## Table of mean nearest-neighbour distance, density, formation energy and minimum direct gap for crystals of space group C2

The table lists the mean nearest-neighbour distance, density, formation energy and minimum direct gap of 13 crystals of space group C2, calculated with PBEsol in SIESTA 5.4.2.

```
crystal       mean nearest-neighbour distance (Å)  density (g/cm³)  formation energy (eV/atom)  minimum direct gap (eV)
Al2In4Sb3As3                               2.5954            5.136                     -0.1815                     0.16
PtSn3Se2S6                                 2.5069            5.259                     -0.4455                     0.78
ZnIn4CdSe8                                 2.5780            5.461                     -0.5625                     0.85
ZnGa4CdSe8                                 2.4605            5.205                     -0.6060                     1.37
Mg4Hg2Te4SeS                               2.6680            4.975                     -0.6846                     1.13
ZnAl4CdSe8                                 2.4390            4.408                     -0.7906                     2.15
KInH2O2                                    1.4920            3.837                     -1.1506                     0.23
Ge2SnO6                                    1.8027            4.702                     -1.4442                     2.65
TaNbN2                                     2.1989           11.748                     -1.5749                     0.47
V2ZnCdO7                                   1.7893            4.571                     -2.1063                     2.51
MgV2CdO7                                   1.7896            4.045                     -2.3765                     2.76
LuScSi2O7                                  1.7294            4.920                     -3.2780                     4.82
LuYSi2O7                                   1.7445            5.142                     -3.3038                     4.75
```

Of the crystals listed, Mg4Hg2Te4SeS has the largest mean nearest-neighbour distance, 2.6680 Å, and KInH2O2 has the smallest, 1.4920 Å. With some exceptions, the crystals with larger mean nearest-neighbour distances are also those with higher formation energies. MgV2CdO7 and KInH2O2 run against this tendency. Although the mean nearest-neighbour distance of MgV2CdO7 is larger, 1.7896 Å as against 1.4920 Å, its formation energy (-2.3765 eV/atom) is lower than that of KInH2O2 (-1.1506 eV/atom). The mean nearest-neighbour distance increases at each step of the series ZnAl4CdSe8 2.4390 Å, ZnGa4CdSe8 2.4605 Å, ZnIn4CdSe8 2.5780 Å, in which only one element changes, moving down a group of the periodic table. Calculations of this kind do not show whether all of these crystals can be made. Some of them exist only on paper.